### Crystals that contain silicon and their calculated density of states near the Fermi level and basal-plane Drude plasma energy

This table contains the density of states near the Fermi level and basal-plane Drude plasma energy of 6 crystals that contain silicon. All values were obtained from calculations with r2SCAN in the unnamed plane-wave code. The calculations were performed on crystal structures that had first been relaxed with PBEsol.

```
crystal  structure  DOS within 0.2 eV of the Fermi level (states/eV per atom)  basal-plane Drude plasma energy (eV)
TaSiC2        R-3m                                                        0.2                                  5.64
TaSiGe2       R-3m                                                        0.4                                  5.87
PdSiGe      P4/nmm                                                        0.5                                  7.84
NbSiC2       P-4m2                                                        0.6                                  5.04
MoSiC2       P-4m2                                                        0.7                                  5.69
LaSiGe    P6_3/mmc                                                        0.7                                  6.67
```

For the crystals considered here, the density of states near the Fermi level and the basal-plane Drude plasma energy vary largely independently of each other.